This table gives 9 crystals that contain nitrogen and their density, volume per atom and longitudinal speed of sound. All values come from PET-OMAD-S calculations run in UPET 0.3.1.

<table>
<tr><th>crystal</th><th>structure</th><th>density (g/cm³)</th><th>volume per atom (Å³)</th><th>longitudinal speed of sound (km/s)</th></tr>
<tr><td>Si3Ge3N8</td><td>R-3m</td><td>5.42</td><td>9.1</td><td>10.027</td></tr>
<tr><td>AlInB3N5</td><td>Cm</td><td>4.95</td><td>8.2</td><td>9.551</td></tr>
<tr><td>Ti4NbN5</td><td>Immm</td><td>6.17</td><td>9.5</td><td>8.768</td></tr>
<tr><td>ScInN2</td><td>Pmmn</td><td>6.58</td><td>11.8</td><td>6.963</td></tr>
<tr><td>WN</td><td>NiAs type</td><td>16.37</td><td>10.0</td><td>6.382</td></tr>
<tr><td>Hf4CN3</td><td>C2/m</td><td>13.76</td><td>11.6</td><td>5.887</td></tr>
<tr><td>Sr2CaSbN</td><td>P4/mmm</td><td>4.59</td><td>25.4</td><td>4.880</td></tr>
<tr><td>Hf3AlN</td><td>Cmcm</td><td>11.70</td><td>16.4</td><td>4.620</td></tr>
<tr><td>GaIn3As2N2</td><td>P-4m2</td><td>6.16</td><td>20.0</td><td>4.507</td></tr>
</table>

The volume per atom and the longitudinal speed of sound tend to move in opposite directions. A larger volume per atom usually goes with a lower longitudinal speed of sound. Compare Si3Ge3N8 and AlInB3N5. The volume per atom is 9.1 Å³ for Si3Ge3N8 and 8.2 Å³ for AlInB3N5. The longitudinal speed of sound is 10.027 km/s for Si3Ge3N8 and 9.551 km/s for AlInB3N5. So Si3Ge3N8 has the larger volume per atom but the higher longitudinal speed of sound. The lowest longitudinal speed of sound is found for GaIn3As2N2, with 4.507 km/s. The highest is found for Si3Ge3N8, with 10.027 km/s.

These calculations do not tell whether each crystal can be made. Some are known only on paper.